**Table of volume per atom and density for crystals of space group R-3m that contain oxygen**

The volume per atom and density shown here were obtained from PET-MAD-S 1.6 calculations in UPET for 10 crystals of space group R-3m that contain oxygen.

```
crystal     volume per atom (Å³)  density (g/cm³)
LiTiO2                     8.964              4.0
MgZnO2                     9.534              5.3
Li2Co3SbO8                 9.622              5.4
HfSnO4                    10.814              9.2
TlAuO2                    14.582             12.3
InAuO2                    14.775              9.7
K2CdSe2O6                 16.053              4.2
Rb2CdSe2O6                17.106              4.7
Cs2CdSe2O6                18.721              5.1
Sr2SeO                    23.207              4.8
```

Sr2SeO came out with the largest volume per atom, 23.207 Å³, and LiTiO2 with the smallest volume per atom, 8.964 Å³. Within this set of crystals, volume per atom and density showed no clear connection. Each density followed from the mean atomic mass divided by the volume per atom. Since the masses were in u and the volumes in Å³, the values were multiplied by 1.6605 to get g/cm³.

Calculations like these said nothing about whether the crystals can all be made. Some of them have never been more than paper structures.